For 10 point defects in crystals that contain scandium, we calculated the defect formation energy and maximum shift of a host atom with PBE in the unnamed code, and the results are collected in the table below.

```
crystal     crystal structure                                             defect  defect formation energy (eV)  max. shift of a host atom (Å)
ScAl3C3              P6_3/mmc                   H interstitial, cell of 57 atoms                         0.579                            0.4
Y2Sc3AlN6                C2/m         Sc vacancy (site 2 of 2), cell of 35 atoms                         8.871                            0.2
ScNbB2                 Pmn2_1                       Nb vacancy, cell of 31 atoms                         4.331                            0.2
ScGaN2                  P-4m2                        N vacancy, cell of 31 atoms                         2.759                            0.1
YScInN3                  P3m1                   H interstitial, cell of 25 atoms                         1.187                            0.1
Y2Sc3N5                I4/mmm         N vacancy (next to 6 Sc), cell of 49 atoms                         2.931                            0.1
Sc4In3N7                 C2/m  In-on-Sc antisite (site 1 of 2), cell of 28 atoms                         4.447                            0.1
Y2Sc2InN5                C2/m                 Sc-on-Y antisite, cell of 30 atoms                        −0.281                            0.1
ScAlIn2O4               P-3m1                In-on-Sc antisite, cell of 32 atoms                         5.437                            0.1
Sc2Ta2GaAs               F222                Ga-on-As antisite, cell of 36 atoms                         1.490                            0.1
```

No clear relation between defect formation energy and maximum shift of a host atom is apparent in this table. Averaged over the 3 crystals that contain aluminium, the defect formation energy is 4.962 eV. The remaining ones average 2.409 eV. Of all entries, the Sc vacancy in Y2Sc3AlN6 has the highest defect formation energy (8.871 eV) and the Sc-on-Y antisite in Y2Sc2InN5 the lowest (−0.281 eV).

Only neutral defects are treated, and their energies correspond to atoms exchanged with the pure elements.